Change in volume per atom and distance to the site's neighbours across point defects in crystals that contain silicon

The table lists the change in volume per atom and distance to the site's neighbours of 9 point defects in crystals that contain silicon, calculated with SevenNet-0+D3(BJ) in SevenNet 0.13.0.

| crystal | crystal structure | defect | change in volume (%) | mean distance to neighbours (Å) |
|---|---|---|---|---|
| WMoSi4 | P2 | V-doped, cell of 36 atoms | -0.520 | 2.56 |
| SiS2 | P2_1/c | 25% In | 2.456 | 2.49 |
| TiSiC2 | P6_3mc | Sc-doped, cell of 32 atoms | 1.218 | 2.16 |
| Si3Ge3N8 | Pm | S-doped, cell of 28 atoms | 3.970 | 2.15 |
| HfSiC2 | P3m1 | Ga-doped, cell of 32 atoms | 1.399 | 2.05 |
| SiC | I-4m2 | Ga-doped, −1.2% biaxial strain in the (001) plane, cell of 32 atoms | 1.029 | 1.99 |
| Si3SnO8 | Cmmm | B-doped, cell of 24 atoms | 3.466 | 1.97 |
| Si7SnC8 | Cm | N-doped, cell of 32 atoms | -0.519 | 1.92 |
| ZnSiN2 | R3m | 12.5% C, −1.2% biaxial strain in the (0001) plane | 0.428 | 1.75 |

Here the distance to the site's neighbours does not follow the change in volume per atom in any obvious way. V-doped WMoSi4 and N-doped Si7SnC8 have nearly the same change in volume per atom (-0.520 % and -0.519 %) but clearly different distances to the site's neighbours (2.56 Å and 1.92 Å). The largest change in volume per atom in the table belongs to S-doped Si3Ge3N8 (3.970 %), the smallest to V-doped WMoSi4 (-0.520 %).